## Films that contain silicon and their density of states near the Fermi level and work function

The table below lists density of states near the Fermi level and work function for 8 films that contain silicon. All values were calculated with r2SCAN+rVV10 in VASP 6.6.1. I took structures that had already been relaxed with PBE.

| crystal | crystal structure | film | DOS within 0.2 eV of the Fermi level (states/eV per atom) | work function (eV) |
|---|---|---|---|---|
| Ti2SiC(100) | Pmn2_1 | 7.5 Å | 0.4 | 3.828 |
| VSi2(0001) | P6_222 | 12.7 Å | 0.8 | 4.250 |
| TiNbSi4(110) | F222 | 6.3 Å | 0.6 | 4.264 |
| W3Si5Ge(010) | Fmm2 | 20.7 Å | 0.3 | 4.341 |
| Ta2NbSiC2(110) | I4mm | 8.7 Å | 0.3 | 4.375 |
| NbWSi4(010) | Cmmm | 16.1 Å | 0.3 | 4.397 |
| MnFeNi4Si2(110) | – | 8 Å, Fe at the surface | 0.6 | 4.789 |
| PtW2Si2Ge(010) | – | 8 Å, Pt at the surface | 0.7 | 4.835 |

PtW2Si2Ge(010) comes out with the largest work function, 4.835 eV. At the other end is Ti2SiC(100), with 3.828 eV. In this set, the density of states near the Fermi level doesn't follow the work function in any clear direction. VSi2(0001) has a work function of 4.250 eV and TiNbSi4(110) one of 4.264 eV, nearly the same. The density of states near the Fermi level is 0.8 states/eV per atom for VSi2(0001) but 0.6 states/eV per atom for TiNbSi4(110).